This table holds calculated Poisson's ratio, elastic constant C44, elastic constant C12 and mean nearest-neighbour distance for 9 crystals of space group R-3m. The method is LDA, and the program is CP2K 2026.2.

```
crystal      Poisson's ratio  C44 (GPa)  C12 (GPa)  mean nearest-neighbour distance (Å)
Sb2Te3                0.2430      37.21      22.32                                 3.03
Sb2S3                 0.2306      36.28      32.99                                 2.70
Sb2Se3                0.2410      36.36      29.18                                 2.82
As2Te2S               0.2379      19.01      26.30                                 2.73
In2SbP                0.3333      39.10      52.66                                 2.80
GaAlN2                0.2035     157.53     123.82                                 2.04
CaGe2                 0.2290      44.73      36.13                                 2.68
SnSb2Te2Se2           0.3256      43.66      42.41                                 2.94
TiSn3S8               0.2444      28.19      25.81                                 2.48
```

Crystals with a higher elastic constant C12 mostly have a higher elastic constant C44 as well. Against this tendency, the elastic constant C12 of Sb2S3 exceeds that of Sb2Te3 (32.99 GPa against 22.32 GPa), while its elastic constant C44 is lower: 36.28 GPa against 37.21 GPa. Elastic constant C12 ranges from 22.32 GPa for Sb2Te3 to 123.82 GPa for GaAlN2.